# A table of films that contain magnesium with mean nearest-neighbour distance and work function

Here are 9 films that contain magnesium. We calculated their mean nearest-neighbour distance and work function with PBEsol, using VASP 6.6.1.

\begin{tabular}{lrrrr}
\hline
crystal & crystal structure & film & mean nearest-neighbour distance (Å) & work function (eV) \\
\hline
Mg4NiO5(10-10) & – & 14 Å, Ni at the surface & 1.921 & 5.55 \\
MgAl2AgPt4(001) & – & 10 Å, Ag at the surface & 2.554 & 4.85 \\
Mg5Au2Rh3(110) & – & 11 Å, Au at the surface & 2.654 & 4.18 \\
Mg2AgPt(110) & P4/mmm & 6.6 Å & 2.683 & 4.10 \\
MgAl(10-10) & R-3m & 3.5 Å & 2.813 & 3.79 \\
Mg10CdPb(10-10) & P-62m & 9.5 Å & 2.970 & 3.59 \\
LiMgSn(110) & half-Heusler & 4.5 Å & 2.831 & 3.44 \\
La3Y3Mg2(111) & – & 12 Å, Y at the surface & 3.366 & 3.29 \\
Na2MgSn(10-10) & P6\_3/mmc & 13.0 Å & 3.022 & 3.29 \\
\hline
\end{tabular}

Put the work function next to the mean nearest-neighbour distance. Mostly, when one goes up, the other goes down. But look at Mg10CdPb(10-10) and LiMgSn(110). Mg10CdPb(10-10) has the larger work function, 3.59 eV against 3.44 eV. Yet its mean nearest-neighbour distance is larger: 2.970 Å against 2.831 Å.